**Calculated volume per atom, bulk modulus, density and Young's modulus for crystals that contain gallium**

Below you find the volume per atom, bulk modulus, density and Young's modulus of 10 crystals that contain gallium. None of these values were measured. They were calculated with HSE06+D3(BJ) in the unnamed plane-wave code.

```
crystal	structure	volume per atom (Å³)	bulk modulus (GPa)	density (g/cm³)	Young's modulus (GPa)
Ga2S5	C2/m	20.29	27	3.5	46.40
Ga2Se2S3	C2/m	21.55	28	4.3	46.47
Ga2SeS4	C2/m	21.00	27	3.9	46.64
GaSe	R3m	23.56	37	5.2	59.05
Ga4Se3S	Cm	22.87	38	5.0	60.30
Ga2SeS	Cm	22.20	39	4.7	61.22
GaInSeS2	Cmc2_1	22.42	45	4.9	61.86
Ga4SeS3	Cm	21.50	40	4.4	63.34
GaS	R3m	20.81	41	4.1	65.31
AlGa2InO6	Cm	10.80	83	5.8	136.14
```

The Young's modulus and the bulk modulus tend to move together. Where the Young's modulus is higher, the bulk modulus is usually higher too. A few crystals may not follow this. Take Ga2SeS4 and Ga2Se2S3 as a counterexample. Their Young's modulus values are 46.64 GPa and 46.47 GPa. Their bulk modulus values are 27 GPa and 28 GPa. So Ga2SeS4 has the higher Young's modulus, but its bulk modulus is lower. The Young's modulus is highest for AlGa2InO6. Its value is 136.14 GPa. The Young's modulus is lowest for Ga2S5. Its value is 46.40 GPa. Take the 7 crystals that contain selenium. Their Young's modulus averages 56.98 GPa. The other crystals average 82.62 GPa.